Listed below are 7 aluminium-doped crystals that contain silicon together with their maximum atomic spin moment and substitution energy. These quantities were computed with PBEsol, and the calculations were run in VASP.

```
crystal   crystal structure                                                               defect  max. spin moment of an atom (μB)  substitution energy (eV)
SiO2                 C222_1                                           Al-doped, cell of 36 atoms                              0.14                      2.56
HfSiO4                 P2_1                                           Al-doped, cell of 24 atoms                              0.14                      2.57
Si2GeN4               I-42d                                           Al-doped, cell of 28 atoms                              0.08                      1.21
Fe3Si                 Fm-3m                                           Al-doped, cell of 32 atoms                              2.45                      0.73
Si3N4                 I-43d                                           Al-doped, cell of 28 atoms                              0.06                      1.16
Li2SiO3              Cmc2_1                                           Al-doped, cell of 36 atoms                              0.23                      2.72
CePd2Si2             I4/mmm  Al-doped, −1.6% biaxial strain in the (001) plane, cell of 25 atoms                              0.18                      0.68
```

In the present set, the substitution energy offers no clear indication of the maximum atomic spin moment. The defect energies apply to neutral defects and are referenced to atoms exchanged with the pure elements.